All of the numbers in the following table come from calculations with PBEsol, run in Quantum ESPRESSO. They give the defect formation energy, maximum atomic spin moment, maximum shift of a host atom and outward shift of the neighbours of 11 indium vacancies.

\begin{tabular}{lrrrrrr}
\hline
crystal & crystal structure & defect & defect formation energy (eV) & max. spin moment of an atom (μB) & max. shift of a host atom (Å) & mean outward shift of neighbours (Å) \\
\hline
Al2In2PN3 & Pm & In vacancy (next to 2 N and 2 P), −2.4\% biaxial strain in the (001) plane, cell of 31 atoms & -1.2 & 0.34 & 0.674 & -0.293 \\
AlGa2InO6 & R3 & In vacancy, cell of 39 atoms & 8.0 & 0.41 & 0.326 & 0.106 \\
ScGaIn2O6 & R3 & In vacancy (site 2 of 2), cell of 39 atoms & 7.9 & 0.38 & 0.284 & 0.170 \\
AlGaIn2O6 & P-6m2 & In vacancy, cell of 29 atoms & 9.0 & 0.30 & 0.269 & 0.250 \\
GaInN2 & P-4m2 & In vacancy, cell of 31 atoms & 6.0 & 0.46 & 0.143 & 0.122 \\
Mn6GaInC2 & Fm-3m & In vacancy, cell of 39 atoms & 2.6 & 1.78 & 0.031 & -0.013 \\
ScInO3 & R-3 & In vacancy, cell of 39 atoms & 8.7 & 0.46 & 0.273 & 0.199 \\
AlIn3O6 & R3 & In vacancy (site 2 of 3), cell of 39 atoms & 8.3 & 0.41 & 0.356 & 0.169 \\
AlInO3 & P6\_3/mmc & In vacancy, cell of 29 atoms & 8.8 & 0.29 & 0.231 & 0.229 \\
InGaZnO4 & R3m & In vacancy, cell of 27 atoms & 8.7 & 0.44 & 0.276 & 0.204 \\
InN & zinc blende & In vacancy, cell of 31 atoms & 6.5 & 0.50 & 0.235 & 0.235 \\
\hline
\end{tabular}

There is a clear trend between the defect formation energy and the outward shift of the neighbours. On the whole, the crystals with a higher defect formation energy also show a larger outward shift of the neighbours. An exception can be found in the In vacancy in ScInO3 and the In vacancy in InN. With 8.7 eV, the In vacancy in ScInO3 has a higher defect formation energy than the In vacancy in InN with 6.5 eV, yet its outward shift of the neighbours (0.199 Å) is smaller than the outward shift of the neighbours of the In vacancy in InN (0.235 Å). If we separate the crystals that contain oxygen from the others, we find a mean outward shift of the neighbours of 0.190 Å for these 7 and 0.013 Å for the remaining ones.